# Crystals of four elements, calculated volume per atom and formation energy

The table lists the volume per atom and formation energy of 7 crystals of four elements, calculated with MACE-MPA-0 in MACE 0.3.16.

| crystal | structure | volume per atom (Å³) | formation energy (eV/atom) |
|---|---|---|---|
| LiZrNbCu | Pmm2 | 16.659 | 0.167 |
| HfSi4Ge2C3 | P3m1 | 14.114 | -0.035 |
| LiPd4Bi2P | P4/mmm | 24.602 | -0.259 |
| ScGa2InN4 | Cmmm | 11.216 | -0.361 |
| NaCrWS4 | P2/m | 20.205 | -0.699 |
| Nb4CS2N | P-3m1 | 13.545 | -0.908 |
| SrCaBr3Cl | R3m | 31.230 | -2.284 |

The volume per atom does not follow the formation energy in any clear way. Of all entries, LiZrNbCu has the highest formation energy and SrCaBr3Cl the lowest: 0.167 eV/atom and -2.284 eV/atom.